Volume per atom and density of crystals that contain oxygen

Here we have 15 crystals that contain oxygen, and the table gives their volume per atom and density as we calculate them with PET-MAD-S 1.6+D3(BJ) in UPET 0.3.1. We don't compute the mean atomic mass. It follows directly from the chemical formula.

```
crystal     structure  volume per atom (Å³)  mean atomic mass (u)  density (g/cm³)
Li2NbCo3O8       R-3m                 9.464                    29            5.158
Sr2ZrTiO6       Fm-3m                12.902                    41            5.281
Y2Si2O7          C2/m                12.938                    31            4.037
MgTiO3            R-3                10.102                    24            3.950
ZrTiO4             Pc                10.871                    34            5.170
ZrO2           Pca2_1                11.277                    41            6.048
MgGeO3            R-3                 9.615                    29            5.006
LaScSi2O7          C2                12.610                    32            4.214
Sr2SeSO2           Cc                21.208                    53            4.153
GeO2         I4_1/amd                10.248                    35            5.651
SiSn2PbO8        Cmmm                11.269                    50            7.376
Si3GeO8          P2/m                 8.101                    24            4.866
GeSn3O8          C2/m                11.275                    46            6.833
ZrTiPb2O6        P4mm                13.551                    65            7.959
Y2InCu3O6        C2/m                14.601                    48            5.490
```

ZrTiPb2O6 has the highest density in the table, 7.959 g/cm³, and MgTiO3 has the lowest, 3.950 g/cm³. Mean atomic mass and density tend to move together here: a higher mean atomic mass usually comes with a higher density.

One exception shows up with Sr2SeSO2 and GeO2: Sr2SeSO2 has the higher mean atomic mass (53 u against 35 u), and still its density is lower, 4.153 g/cm³ against 5.651 g/cm³. Sr2SeSO2 has the heavier atoms, yet it is the less dense of the two. The reason is that its atoms take up more room, 21.208 Å³ per atom against 10.248 Å³ for GeO2. Density is mean atomic mass over volume per atom, so the extra volume outweighs the extra mass.